Table: ionisation energy, electron affinity and minimum direct gap for films with (010) faces that contain nitrogen

Below are 13 films with (010) faces that contain nitrogen with their ionisation energy, electron affinity and minimum direct gap, each calculated in CP2K 2026.2 using PBE. A prior relaxation with PBEsol supplies the structures used here.

| crystal | crystal structure | film | ionisation energy (eV) | electron affinity (eV) | minimum direct gap (eV) |
|---|---|---|---|---|---|
| Ge2SiN4(010) | P2_1/m | 6.0 Å | 6.234 | 4.8 | 1.483 |
| AlIn2N3(010) | Imm2 | 20.3 Å | 5.096 | 4.5 | 0.694 |
| Al5InN6(010) | C2/m | 8.9 Å | 4.557 | 4.3 | 0.294 |
| AlGaInN3(010) | Cm | 8.1 Å | 5.356 | 4.2 | 1.279 |
| Al3Ga2P4N(010) | Cm | 7.4 Å | 5.650 | 4.1 | 1.570 |
| AlGaB2N4(010) | Cm | 4.2 Å | 5.457 | 3.9 | 1.542 |
| SrTaNO2(010) | Pmc2_1 | 11.5 Å | 5.547 | 3.6 | 1.902 |
| Sc3InN4(010) | C2/m | 8.0 Å | 3.766 | 3.3 | 0.456 |
| Lu3InN4(010) | C2/m | 8.3 Å | 3.388 | 3.1 | 0.330 |
| YSc2In2N5(010) | Immm | 4.7 Å | 3.988 | 3.0 | 1.000 |
| Sc3In2N5(010) | Immm | 4.6 Å | 4.132 | 3.0 | 1.154 |
| YSc3InN5(010) | Imm2 | 4.6 Å | 3.680 | 2.6 | 1.067 |
| BaCSNCl(010) | P2_1/m | 4.6 Å | 6.463 | 2.3 | 4.153 |

At the top in minimum direct gap stands BaCSNCl(010) with 4.153 eV, at the bottom Al5InN6(010) with 0.294 eV. Crystals with a larger minimum direct gap tend to have a higher ionisation energy as well. Not every pair follows the rule. The minimum direct gap of YSc3InN5(010) is larger than that of Al5InN6(010), 1.067 eV against 0.294 eV, yet its ionisation energy, 3.680 eV, is lower than that of Al5InN6(010), 4.557 eV.